The table lists effective hole mass and minimum direct gap for 7 crystals that contain hafnium, calculated with rev-vdW-DF2 in CP2K. All geometries come from an earlier relaxation with r2SCAN. Mean atomic masses come from the formulas, not from the calculations.

```
crystal	structure	hole mass (mₑ)	minimum direct gap (eV)	mean atomic mass (u)
Zr2HfTiO8	I-42m	1.602	3.561	44.7
Hf3Si3N8	R3	1.820	2.797	52.3
Ba2HfTiO6	P4/mmm	1.175	2.399	59.7
Hf2GeSnO8	Cmmm	1.783	1.948	56.4
HfSi3O8	P2/m	1.616	1.804	32.6
Na2Hf3Cl8	R3m	2.127	0.507	66.5
HfGeTe4	Cmc2_1	0.383	0.506	126.9
```

No clear trend links the mean atomic mass to the effective hole mass in these crystals. Of all crystals here, Na2Hf3Cl8 has the largest effective hole mass and HfGeTe4 the smallest.

These calculations do not show whether all of these crystals can be made. Some exist only on paper.